Listed here are 7 crystals of space group Cm together with their mean nearest-neighbour distance, density and formation energy, which were obtained from PET-OMat-S calculations in UPET.

| crystal | mean nearest-neighbour distance (Å) | density (g/cm³) | formation energy (eV/atom) |
|---|---|---|---|
| Sr4LiGaAs4 | 2.78 | 4.256 | -0.985 |
| Al5InAs3P3 | 2.42 | 3.408 | -0.486 |
| SiGe5C4 | 2.02 | 5.393 | 0.369 |
| Si9Ge2Sn | 2.39 | 3.250 | 0.058 |
| Al3Ga2InAs6 | 2.49 | 4.421 | -0.374 |
| Si5Sn2C5 | 1.91 | 3.323 | 0.630 |
| Ni3Sn2Sb2 | 2.60 | 8.440 | -0.210 |

In most cases, a larger mean nearest-neighbour distance goes together with a lower formation energy. This does not hold for Ni3Sn2Sb2 compared with Al5InAs3P3. With a larger mean nearest-neighbour distance, 2.60 Å versus 2.42 Å, Ni3Sn2Sb2 nonetheless has a higher formation energy, -0.210 eV/atom versus -0.486 eV/atom. The lowest formation energy is found for Sr4LiGaAs4 (-0.985 eV/atom), the highest formation energy for Si5Sn2C5 (0.630 eV/atom).

Whether each of these crystals can actually be made is not shown by such calculations. Some are known only on paper.